The table lists the transverse speed of sound, elastic constant C11, maximum atomic spin moment and longitudinal speed of sound of 6 crystals with the cubic Laves structure, calculated with PBEsol in VASP.

| crystal | transverse speed of sound (km/s) | C11 (GPa) | max. spin moment of an atom (μB) | longitudinal speed of sound (km/s) |
|---|---|---|---|---|
| SrCo2 | 1.51 | 96.9 | 1.4 | 3.8 |
| BaRh2 | 1.85 | 152.0 | 0.0 | 4.0 |
| MnCo2 | 2.89 | 238.1 | 3.4 | 5.7 |
| ScCo2 | 2.92 | 161.2 | 0.7 | 5.0 |
| ZrFe2 | 2.94 | 245.7 | 1.7 | 5.7 |
| ScFe2 | 3.29 | 229.9 | 1.5 | 6.2 |

In most pairs of crystals, the one with the higher transverse speed of sound also has the higher longitudinal speed of sound. Compare ScCo2 with MnCo2: ScCo2 has the higher transverse speed of sound (2.92 km/s versus 2.89 km/s) but the lower longitudinal speed of sound (5.0 km/s versus 5.7 km/s). ScFe2 has the highest longitudinal speed of sound in the table, 6.2 km/s, and SrCo2 the lowest, 3.8 km/s.